For each of 9 films with (010) faces, the electron affinity and minimum direct gap were calculated with rev-vdW-DF2 in CP2K 2026.2 and entered in the table below. The structures used here come from an earlier relaxation carried out with PBE.

| crystal | crystal structure | film | electron affinity (eV) | minimum direct gap (eV) |
|---|---|---|---|---|
| Rb2NiTe2(010) | Immm | 8.2 Å | 3.01 | 0.7 |
| Sc4InN5(010) | Immm | 9.1 Å | 3.46 | 0.8 |
| Ga5AsP4(010) | Cm | 3.9 Å | 3.74 | 2.0 |
| ZrHfO4(010) | – | 10 Å, O at the surface | 4.00 | 3.4 |
| AlIn2AsP2(010) | Imm2 | 12.4 Å | 4.22 | 1.1 |
| Ge3TeSeS(010) | Cm | 6.0 Å | 4.54 | 0.9 |
| LiSbSe2(010) | P2_1/m | 14.4 Å | 4.81 | 0.4 |
| ZrHfSO3(010) | – | 10 Å, S at the surface | 4.89 | 2.4 |
| Ga2InN3(010) | Imm2 | 10.0 Å | 5.28 | 0.8 |

No crystal in the table exceeds Ga2InN3(010) in electron affinity (5.28 eV), and none falls below Rb2NiTe2(010) (3.01 eV). Between minimum direct gap and electron affinity the table reveals no consistent trend.